Point defects in crystals that contain oxygen, maximum gap near the Fermi level and change in volume per atom

The table holds the maximum gap near the Fermi level and change in volume per atom of 15 point defects in crystals that contain oxygen. All values are my own calculations with PBEsol, run in the unnamed code.

```
crystal     crystal structure                      defect  max. gap near the Fermi level (eV)  change in volume (%)
ScTaO4                   Pnc2  Hf-doped, cell of 24 atoms                                3.36                 0.425
Sc6TeO12                  R-3  In-doped, cell of 38 atoms                                3.35                 0.875
Mg2TiO4                spinel                    12.5% Cl                                2.93                 8.726
AlGa3O6                    R3                    8.33% Ge                                2.88                 1.296
Li7BiO6                    R3   N-doped, cell of 28 atoms                                2.75                 1.476
YNbGe2O8                  I-4  Si-doped, cell of 24 atoms                                2.72                -1.656
ZrTiPb2O6                P4mm   F-doped, cell of 30 atoms                                2.55                 1.466
Ge2N2O                 Cmc2_1                     12.5% P                                2.42                 3.163
SiGe3O8                    C2                    8.33% Bi                                2.08                 2.472
SrTiO3       cubic perovskite   H-doped, cell of 40 atoms                                2.01                 0.090
CsLiMoO4                F-43m  Co-doped, cell of 28 atoms                                1.89                 0.903
Y2O3                     Ia-3  Si-doped, cell of 40 atoms                                1.89                 2.233
SrHfTiPbO6               Pmm2  Ni-doped, cell of 40 atoms                                1.41                -3.892
ZnGaNO                 Pca2_1   P-doped, cell of 32 atoms                                1.05                 3.832
GaAgO2                   R-3m                    14.3% Hg                                0.22                 1.473
```

The maximum gap near the Fermi level and the change in volume per atom appear unrelated here.